Density, bulk modulus, Young's modulus and mean nearest-neighbour distance of crystals of three elements

This table gives density, bulk modulus, Young's modulus and mean nearest-neighbour distance for 10 crystals of three elements. The values are not measured. They were calculated with LDA, using CP2K.

| crystal | density (g/cm³) | bulk modulus (GPa) | Young's modulus (GPa) | mean nearest-neighbour distance (Å) |
|---|---|---|---|---|
| In2IBr (Amm2) | 5.756 | 25.19 | 29.02 | 3.062 |
| Ca2PBr (P-6m2) | 2.639 | 39.54 | 32.16 | 2.833 |
| Ca3PCl3 (Pm-3m) | 2.475 | 48.09 | 77.68 | 2.785 |
| AlIn2Sb3 (P3m1) | 5.401 | 49.62 | 65.30 | 2.715 |
| InAlSb2 (P3m1) | 5.170 | 51.08 | 67.50 | 2.683 |
| ZrSiS (P4/nmm) | 5.169 | 149.74 | 253.98 | 2.569 |
| Y2InN3 (P-3m1) | 6.905 | 182.74 | 257.18 | 2.371 |
| YTiO3 (cubic perovskite) | 5.573 | 225.65 | 196.56 | 2.060 |
| ZrSnO4 (P2_1/c) | 6.850 | 237.11 | 264.22 | 2.042 |
| Ti4C3N (Pm-3m) | 5.285 | 301.04 | 533.87 | 2.117 |

Of all crystals in the table, Ti4C3N has the highest Young's modulus and In2IBr the lowest. In general, the bulk modulus is higher where the Young's modulus is higher, although there are exceptions. Compare Ca3PCl3 and AlIn2Sb3. Ca3PCl3 has the higher Young's modulus, 77.68 GPa against 65.30 GPa. Its bulk modulus, however, is lower: 48.09 GPa against 49.62 GPa.

LDA usually gives volumes slightly smaller than measured, and so densities slightly too high.